Calculations with PBEsol in the unnamed code gave the elastic constant C44, band gap and shear modulus shown here. The set covers 10 crystals of space group P-3m1 that contain sulfur.

```
crystal	C44 (GPa)	band gap (eV)	shear modulus (GPa)
Ge2SnS3	66.0	0.00	45
CdPb2SeS2	32.8	0.50	25
MgCdS2	17.9	1.36	28
Y3Sb2S	65.6	0.00	44
Sc3Sb2S	68.1	0.00	46
La2TeS2	35.1	1.76	25
Pb3SeS2	49.7	0.18	32
K3NaS2O8	17.9	5.47	21
MgPb2S3	45.6	0.32	33
Zn2SnS3	40.0	0.00	34
```

In most cases, where the shear modulus is higher, the elastic constant C44 is higher. The trend fails for Zn2SnS3 against Pb3SeS2. Shear modulus: 34 GPa and 32 GPa. Elastic constant C44: 40.0 GPa and 49.7 GPa. The elastic constant C44 of Zn2SnS3 is lower despite the higher shear modulus.